## Calculated maximum atomic spin moment and gap between filled and empty levels for point defects in crystals that contain lead

Each row is one of 9 point defects in crystals that contain lead. The columns give maximum atomic spin moment and gap between filled and empty levels. Every value was calculated with mBJ, using VASP. Before these calculations, each structure was relaxed with r2SCAN.

| crystal | crystal structure | defect | max. spin moment of an atom (μB) | gap between filled and empty levels (eV) |
|---|---|---|---|---|
| PbTe | rock salt | Mo-doped, cell of 32 atoms | 3.0 | 0.00 |
| WPbO4 | P2_13 | V-doped, cell of 24 atoms | 0.5 | 0.00 |
| Li2GePbS4 | I-42m | Sb-doped, cell of 32 atoms | 0.2 | 0.37 |
| PbSnS2 | Amm2 | S-on-Pb antisite, cell of 24 atoms | 0.8 | 0.40 |
| PbTiO3 | P4mm | 25% Ga | 0.4 | 1.21 |
| Rb2PbCl6 | Fm-3m | H interstitial, cell of 37 atoms | 0.4 | 1.48 |
| Ba2ZrPbO6 | I4/m | 16.7% N | 0.6 | 1.74 |
| PbF2 | Pnma | F vacancy (3-fold site), cell of 23 atoms | 0.3 | 2.12 |
| Pb2SO5 | C2/m | 12.5% In | 0.6 | 2.95 |

Knowing the gap between filled and empty levels of a crystal here says little about its maximum atomic spin moment.